Lattice parameter a, longitudinal speed of sound, band gap and density for a set of crystals with the cubic perovskite structure

For each of 9 crystals with the cubic perovskite structure, lattice parameter a, longitudinal speed of sound, band gap and density are given. These were obtained with r2SCAN+rVV10, run in VASP.

\begin{tabular}{lrrrr}
\hline
crystal & a (Å) & longitudinal speed of sound (km/s) & band gap (eV) & density (g/cm³) \\
\hline
CsCdCl3 & 5.22 & 3.933 & 2.5 & 4.10 \\
KCdCl3 & 5.16 & 4.361 & 2.6 & 3.11 \\
KTaSe3 & 5.07 & 4.617 & 0.0 & 5.83 \\
KCdF3 & 4.38 & 5.000 & 3.7 & 4.12 \\
KCoF3 & 4.02 & 5.710 & 0.0 & 3.97 \\
KTaS3 & 4.83 & 5.819 & 0.0 & 4.66 \\
KNiF3 & 3.99 & 6.167 & 2.4 & 4.05 \\
KMgF3 & 3.95 & 6.966 & 8.4 & 3.24 \\
SrCrO3 & 3.81 & 7.865 & 0.0 & 5.62 \\
\hline
\end{tabular}

SrCrO3 has the highest longitudinal speed of sound in the table, at 7.865 km/s. CsCdCl3 has the lowest, at 3.933 km/s. Where the longitudinal speed of sound is higher, the lattice parameter a is usually smaller.

Compare KTaS3 (longitudinal speed of sound 5.819 km/s, lattice parameter a 4.83 Å) with KCdF3 (longitudinal speed of sound 5.000 km/s, lattice parameter a 4.38 Å). KTaS3 has the higher longitudinal speed of sound, yet the larger lattice parameter a. A mean longitudinal speed of sound of 4.431 km/s is found for the 3 crystals that contain cadmium, against 6.191 km/s for the rest. A close match in longitudinal speed of sound is found for KCoF3 and KTaS3, at 5.710 km/s and 5.819 km/s. In lattice parameter a they are clearly apart, at 4.02 Å and 4.83 Å.